### Formation energies in crystals of space group C2/m that contain nitrogen, computed values

Here you find calculated formation energies for 10 crystals of space group C2/m that contain nitrogen. The method is PET-OMat-S, and the program is UPET 0.3.1. No calculation is needed for the mean atomic mass. The formula gives it.

```
crystal	formation energy (eV/atom)	mean atomic mass (u)
Ti3CN2	-1.51	30.6
YSc2N3	-1.86	36.8
ScAl2In2N5	-0.65	39.9
Al3In5N8	-0.17	47.9
Zr3CN2	-1.56	52.3
Y2InN3	-1.11	55.8
YInN2	-0.76	57.9
Hf3Nb3C2N4	-1.22	74.5
Hf5SnN6	-1.30	91.3
Hf3CN2	-1.59	95.9
```

- Of all crystals in the table, Al3In5N8 has the highest formation energy (−0.17 eV/atom). YSc2N3 has the lowest formation energy (−1.86 eV/atom).
- The formation energy does not tell you much about the mean atomic mass here. We see no clear trend.
- Down one group, with all else fixed: Ti3CN2 −1.51 eV/atom, Zr3CN2 −1.56 eV/atom, Hf3CN2 −1.59 eV/atom. The formation energy decreases at each step.
- For Zr3CN2 and Hf3CN2, the formation energy is close: −1.56 eV/atom versus −1.59 eV/atom. The mean atomic mass is not close: 52.3 u versus 95.9 u.
- The mean formation energy is −0.67 eV/atom for the 4 crystals that contain indium. It is −1.51 eV/atom for the remaining crystals.